For 8 films with (11-20) faces, the electron affinity, minimum direct gap and ionisation energy were calculated with vdW-DF2 in SIESTA and collected in the table below. The geometries used here came from an earlier relaxation with PBEsol.

```
crystal            crystal structure    film  electron affinity (eV)  minimum direct gap (eV)  ionisation energy (eV)
Al3SbAs2(11-20)                 P3m1   6.2 Å                     4.8                    0.337                    5.15
Sc3C2F(11-20)                  P-3m1   6.6 Å                     2.3                    0.792                    3.01
ZnCd2HgO4(11-20)                P3m1   3.5 Å                     4.2                    1.425                    5.48
GaInSbAs(11-20)                  R3m   6.5 Å                     4.5                    0.444                    4.81
Al2Ga2InP5(11-20)                R3m   3.9 Å                     3.7                    2.171                    5.77
InGaZnO4(11-20)                  R3m   8.3 Å                     4.9                    1.598                    6.41
CsKBr2(11-20)                  P-3m1   9.4 Å                     1.7                    3.995                    5.70
GaInN2(11-20)                   P3m1  10.1 Å                     4.9                    0.771                    5.66
```

Of the crystals listed, CsKBr2(11-20) had the largest minimum direct gap, 3.995 eV, and Al3SbAs2(11-20) had the smallest minimum direct gap, 0.337 eV. A higher ionisation energy mostly went together with a larger minimum direct gap.

Not every crystal followed this tendency. Al3SbAs2(11-20), with an ionisation energy of 5.15 eV, had a higher ionisation energy than Sc3C2F(11-20) (3.01 eV), yet its minimum direct gap of 0.337 eV was smaller than the 0.792 eV of Sc3C2F(11-20). With an ionisation energy of 5.77 eV, Al2Ga2InP5(11-20) was close to CsKBr2(11-20) (5.70 eV), but its minimum direct gap of 2.171 eV differed clearly from the 3.995 eV of CsKBr2(11-20).